What follows are the calculated volume per atom and density of 10 crystals of space group Pm-3m. The method was PET-MAD-S 1.6, and the program was UPET. No calculation was needed for the mean atomic mass. The chemical formula fixes it.

```
crystal,mean atomic mass (u),volume per atom (Å³),density (g/cm³)
Mg3AsH3,21.6,17.123,2.1
SrB6,21.8,10.478,3.5
Mg3SbH3,28.2,20.643,2.3
Ca4SO3,30.0,16.510,3.0
Mg3BiH3,40.7,21.707,3.1
Ge4SeS3,58.2,20.561,4.7
Y3ZnN,69.2,21.673,5.3
HfSn3Se8,97.2,25.332,6.4
La4Mg3InAg8,100.4,23.540,7.1
Lu4Sb3P,137.0,25.837,8.8
```

The volume per atom is largest for Lu4Sb3P (25.837 Å³) and smallest for SrB6 (10.478 Å³). The mean atomic mass and the volume per atom mostly move together. A higher mean atomic mass usually comes with a larger volume per atom. The tendency does not hold for SrB6 and Mg3AsH3. Of the two, SrB6 has the higher mean atomic mass, at 21.8 u compared with 21.6 u. But its volume per atom of 10.478 Å³ is smaller than the 17.123 Å³ of Mg3AsH3. In Mg3AsH3 17.123 Å³, Mg3SbH3 20.643 Å³, Mg3BiH3 21.707 Å³, a single element moves down its group. The volume per atom climbs steadily along the way.